I've put the surface energy and mean nearest-neighbour distance of 10 films that contain zinc into the table below. The figures come from PET-MAD-S 1.6 calculations run in UPET 0.3.1.

\begin{tabular}{lrrrr}
\hline
crystal & crystal structure & film & surface energy (J/m²) & mean nearest-neighbour distance (Å) \\
\hline
ZrZnN2(11-20) & P3m1 & 4.9 Å & 1.7 & 1.93 \\
CaZnF4(001) & I4\_1/a & 11.0 Å & 0.6 & 1.98 \\
ZnSnN2(100) & Pca2\_1 & 11.8 Å & 1.4 & 1.99 \\
SrZn2N2(11-20) & P-3m1 & 7.1 Å & 1.2 & 2.12 \\
ZnP2(010) & Pna2\_1 & 10.2 Å & 1.3 & 2.23 \\
CdZnS2(11-20) & P3m1 & 8.0 Å & 0.4 & 2.34 \\
ZnSe(10-10) & wurtzite & 10.3 Å & 0.4 & 2.40 \\
ZnHgSe2(11-20) & P3m1 & 4.1 Å & 0.2 & 2.43 \\
LiZn(111) & Fd-3m & 10.7 Å & 0.7 & 2.57 \\
MgZnTe2(11-20) & P3m1 & 6.6 Å & 0.3 & 2.64 \\
\hline
\end{tabular}

The mean nearest-neighbour distance is largest for MgZnTe2(11-20), at 2.64 Å, and smallest for ZrZnN2(11-20), at 1.93 Å. On the whole, crystals with a higher surface energy have a smaller mean nearest-neighbour distance, though not without exceptions. ZnP2(010) has a higher surface energy than CaZnF4(001) (1.3 J/m² against 0.6 J/m²), but its mean nearest-neighbour distance, 2.23 Å, is larger than that of CaZnF4(001), 1.98 Å. Comparing LiZn(111) with CdZnS2(11-20) turns up another exception. The surface energy of LiZn(111) is higher at 0.7 J/m², against 0.4 J/m² for CdZnS2(11-20), whereas its mean nearest-neighbour distance is larger, at 2.57 Å against 2.34 Å.